Crystals that contain carbon: density, mean nearest-neighbour distance, minimum optical phonon frequency and maximum zone-centre phonon frequency without LO shift

The density, mean nearest-neighbour distance, minimum optical phonon frequency and maximum zone-centre phonon frequency without LO shift shown for these 14 crystals that contain carbon come from MACE-MPA-0 calculations run in MACE 0.3.16.

```
crystal,structure,density (g/cm³),mean nearest-neighbour distance (Å),min. optical phonon at Γ (cm⁻¹),"max. phonon at Γ, no LO shift (cm⁻¹)"
SiCO4,Cc,2.593,1.4284,48.09,1193.6
ZrSi5SnC5,P3m1,4.318,1.9823,36.72,794.2
V3WC4,Pm-3m,8.492,2.1107,148.69,537.2
Nb3Al3C4,P3m1,5.337,2.1304,-86.04,620.0
Ta2W2C3N,Fmm2,15.067,2.1944,116.78,597.2
GePbC,P3m1,8.151,2.1989,23.15,588.5
HfWC2,R-3m,14.279,2.2213,70.16,651.0
HfTiCN,P4/mmm,9.509,2.2248,184.08,557.8
HfTa8AlC6,P-6m2,13.687,2.2932,27.83,636.8
Zr3C,R-3c,6.287,2.2967,83.53,458.3
Zr3CN2,I4/mmm,6.972,2.3017,145.39,518.1
Li2GeC,P6_3/mmc,3.313,2.3117,34.52,567.5
Gd4BiSbC4,P4/mmm,7.983,2.5848,-329.39,511.2
Na6CO,P-6m2,1.826,2.6083,-91.80,299.1
```

Na6CO has the largest mean nearest-neighbour distance in the table (2.6083 Å). The smallest belongs to SiCO4 (1.4284 Å). Where the mean nearest-neighbour distance is larger, the maximum zone-centre phonon frequency without LO shift is usually lower. One exception is HfTa8AlC6. It has a larger mean nearest-neighbour distance than V3WC4, 2.2932 Å against 2.1107 Å, but a higher maximum zone-centre phonon frequency without LO shift, 636.8 cm⁻¹ against 537.2 cm⁻¹. A negative phonon frequency in this table represents an imaginary mode. The structure with such a mode is not stable in its present form.